Minimum optical phonon frequency, elastic constant C33 and bulk modulus of crystals of four elements

UPET calculations with PET-MAD-S 1.6 supplied the minimum optical phonon frequency, elastic constant C33 and bulk modulus of the 11 crystals of four elements tabulated below.

| crystal | structure | min. optical phonon at Γ (cm⁻¹) | C33 (GPa) | bulk modulus (GPa) |
|---|---|---|---|---|
| CaAg2IN | P4/mmm | 67 | 96 | 62 |
| CsMg4AsN2 | P4/mmm | 23 | 70 | 42 |
| Hg4TeSeS2 | P3m1 | 13 | 81 | 47 |
| AlCuSn2P4 | I-4 | 89 | 103 | 71 |
| Ti3NbAl2N2 | P3m1 | 101 | 280 | 148 |
| Cs2AgAsBr6 | P4/mmm | -79 | 33 | 24 |
| CaZnCdSb2 | P3m1 | 50 | 69 | 44 |
| Ti4VC2N3 | R3m | 121 | 428 | 255 |
| Ti2VC2N | I4mm | 178 | 526 | 250 |
| GaB4As2N3 | R3m | 81 | 486 | 188 |
| SrCdSbF | P4/nmm | 57 | 57 | 48 |

In this set the minimum optical phonon frequency is highest for Ti2VC2N (178 cm⁻¹) and lowest for Cs2AgAsBr6 (-79 cm⁻¹). Crystals with a higher bulk modulus tend to have a higher minimum optical phonon frequency as well. Hg4TeSeS2 runs against this tendency: its bulk modulus of 47 GPa is higher than that of CsMg4AsN2 (42 GPa), yet its minimum optical phonon frequency, 13 cm⁻¹, is lower than the 23 cm⁻¹ of CsMg4AsN2. A mean minimum optical phonon frequency of 133 cm⁻¹ holds for the 3 crystals that contain titanium. For the remaining crystals it is 38 cm⁻¹.

Negative entries in this table of phonon frequencies stand for imaginary frequencies, and an imaginary frequency means the structure is not stable as given.